We calculated the defect formation energy and maximum shift of a host atom for 12 point defects in crystals that contain phosphorus with PET-MAD-S 1.6 in UPET 0.3.1. The results are given in the table.

```
crystal     crystal structure                                                      defect  defect formation energy (eV)  max. shift of a host atom (Å)
Au2PbP2                  Cmcm                  Au vacancy (2-fold site), cell of 29 atoms                           0.9                            0.2
Cd2AsP3                    C2                            P interstitial, cell of 25 atoms                           1.3                            1.8
Hf3Si3P8                 Imm2                            P interstitial, cell of 29 atoms                           1.4                            0.2
BaIr2P2                I4/mmm                                 P vacancy, cell of 24 atoms                           2.0                            0.1
Al5GaSb3P3                 Cm  Ga-on-P antisite (next to 2 Al and 2 Ga), cell of 24 atoms                           2.1                            0.1
In6SbAs4P                  Pm           In-on-As antisite (site 1 of 4), cell of 24 atoms                           2.2                            0.2
GaAlP2                  P-4m2                          P-on-Ga antisite, cell of 32 atoms                           2.4                            0.1
Al5GaAs3P3               P3m1                          P-on-Ga antisite, cell of 48 atoms                           2.5                            0.1
Al4AsP3                    Cm           As-on-Al antisite (site 1 of 4), cell of 48 atoms                           2.7                            0.1
Al5GaP6                    Pm                            P interstitial, cell of 25 atoms                           3.7                            1.0
Al2GaAs2P                P3m1         Al vacancy (next to 1 As and 3 P), cell of 23 atoms                           4.9                            0.2
MoP                   WC type                           Mo interstitial, cell of 37 atoms                           8.9                            2.0
```

The maximum shift of a host atom did not follow the defect formation energy in any clear way here. In this set, the defect formation energy ranged from 0.9 eV for the Au vacancy in Au2PbP2 to 8.9 eV for the Mo interstitial in MoP.